In this table you will find 12 crystals of space group C2. I computed their mean nearest-neighbour distance and maximum zone-centre phonon frequency without LO shift with rigid-ion Morse, running LAMMPS. The mean atomic mass is taken from the formula, so it is not a calculated result like the rest of the table.

```
crystal	mean nearest-neighbour distance (Å)	mean atomic mass (u)	max. phonon at Γ, no LO shift (cm⁻¹)
CaZn2O3	2.011	36	611
Zr6TiGeO16	1.965	38	912
MgZn5O6	1.964	37	631
MgGe3O7	1.757	32	959
ZrTiGe4O12	1.741	35	1036
MgSi2SnO7	1.682	28	1002
MgSi2GeO7	1.665	24	975
ZnSi2GeO7	1.662	28	978
TiSiO4	1.652	23	1066
Si3SnO8	1.621	28	1057
Si2GeO6	1.610	25	1049
Si3GeO8	1.606	24	1083
```

At one end of the range in maximum zone-centre phonon frequency without LO shift stands Si3GeO8 with 1083 cm⁻¹, at the other CaZn2O3 with 611 cm⁻¹. If I compare two crystals from the table, the one with the higher maximum zone-centre phonon frequency without LO shift more often than not has the smaller mean nearest-neighbour distance. I would point to ZrTiGe4O12 and MgSi2GeO7 as a case that goes against this. Although ZrTiGe4O12 has the higher maximum zone-centre phonon frequency without LO shift (1036 cm⁻¹, compared with 975 cm⁻¹), its mean nearest-neighbour distance (1.741 Å) is larger than that of MgSi2GeO7 (1.665 Å).